I calculated the defect formation energy and gap between filled and empty levels of 12 point defects in crystals that contain aluminium with r2SCAN+D3(BJ) in VASP, and the results are in the table below.

| crystal | crystal structure | defect | defect formation energy (eV) | gap between filled and empty levels (eV) |
|---|---|---|---|---|
| Al4TeSeS2 | P3m1 | S-on-Te antisite, cell of 72 atoms | −1.87 | 1.117 |
| Al4Se3S | Cm | S interstitial, cell of 33 atoms | −1.21 | 1.641 |
| AlSe | C2/m | Se interstitial, cell of 37 atoms | −0.42 | 2.004 |
| AlGa7Se5S3 | P3m1 | S-on-Se antisite (site 5 of 5), cell of 48 atoms | −0.31 | 1.567 |
| Al2Te3 | R3 | Te vacancy (site 1 of 4), cell of 29 atoms | 0.87 | 0.958 |
| Al2PN | R3m | Al vacancy (4-fold site), cell of 51 atoms | 2.06 | 0.000 |
| AlGa2Te3 | C2/m | Te vacancy (next to 3 Ga), cell of 35 atoms | 2.76 | 1.063 |
| Al3Ga5Se4S4 | P3m1 | S vacancy (site 2 of 4), cell of 47 atoms | 3.63 | 0.890 |
| AlPSe4 | I222 | Al vacancy, cell of 35 atoms | 4.07 | 0.280 |
| ScAlCl6 | R3 | Cl vacancy (site 2 of 2), cell of 31 atoms | 4.36 | 0.095 |
| AlB2PN2 | Cm | Al vacancy, cell of 35 atoms | 6.14 | 0.000 |
| Al2CdSnO6 | P-3m1 | O vacancy (next to 3 Al), cell of 29 atoms | 7.02 | 0.141 |

Crystals with a higher defect formation energy mostly have a smaller gap between filled and empty levels. This does not hold for the Al vacancy in AlPSe4 and the Al vacancy in Al2PN. Although the Al vacancy in AlPSe4 has a higher defect formation energy, 4.07 eV against 2.06 eV, its gap between filled and empty levels of 0.280 eV is larger than the 0.000 eV of the Al vacancy in Al2PN. On average, the gap between filled and empty levels is 0.093 eV for the 3 crystals that contain phosphorus and 1.053 eV for the remaining ones.